### Data for point defects in crystals that contain carbon: calculated maximum shift of a host atom, outward shift of the neighbours and gap between filled and empty levels

The following data cover 10 point defects in crystals that contain carbon. For each, the table gives the maximum shift of a host atom, outward shift of the neighbours and gap between filled and empty levels, calculated with PBE in GPAW 26.7.0.

| crystal | crystal structure | defect | max. shift of a host atom (Å) | mean outward shift of neighbours (Å) | gap between filled and empty levels (eV) |
|---|---|---|---|---|---|
| Si4SnC5 | P3m1 | Sn-on-C antisite (site 5 of 5), cell of 30 atoms | 0.419 | 0.40 | 0.765 |
| HfSn3C4 | P-43m | Sn vacancy, cell of 31 atoms | 0.245 | 0.24 | 0.000 |
| Al4C3 | C2/m | C vacancy (5-fold site), +1.2% biaxial strain in the (11-20) plane, cell of 27 atoms | 0.223 | -0.01 | 0.000 |
| Si3GeC2 | C2 | Si vacancy (next to 3 C and 1 Ge), cell of 35 atoms | 1.887 | -0.43 | 0.118 |
| GeC | – | C-on-Ge antisite, sheet, cell of 32 atoms | 0.367 | -0.37 | 1.657 |
| SiC4 | R3m | C vacancy (site 4 of 8), cell of 39 atoms | 0.267 | 0.21 | 0.100 |
| HfSiC2 | R3m | Hf vacancy, cell of 27 atoms | 0.219 | 0.00 | 0.000 |
| GeSiC2 | R3m | Ge-on-C antisite (next to 1 Ge and 3 Si), cell of 28 atoms | 0.278 | 0.27 | 1.251 |
| C | diamond | C vacancy, cell of 53 atoms | 0.125 | 0.13 | 0.000 |
| SiC | Imm2 | Si vacancy, +2.25% biaxial strain in the (110) plane, cell of 31 atoms | 0.245 | 0.22 | 0.000 |

Averaged over the 3 crystals that contain germanium, the gap between filled and empty levels is 1.009 eV, compared with 0.124 eV for the rest. The gap between filled and empty levels and the maximum shift of a host atom tend to go together here. Where the gap between filled and empty levels is larger, the maximum shift of a host atom is mostly larger as well. One exception is the C-on-Ge antisite in GeC. Its gap between filled and empty levels is larger than that of the Si vacancy in Si3GeC2 (1.657 eV against 0.118 eV), yet its maximum shift of a host atom is smaller (0.367 Å against 1.887 Å).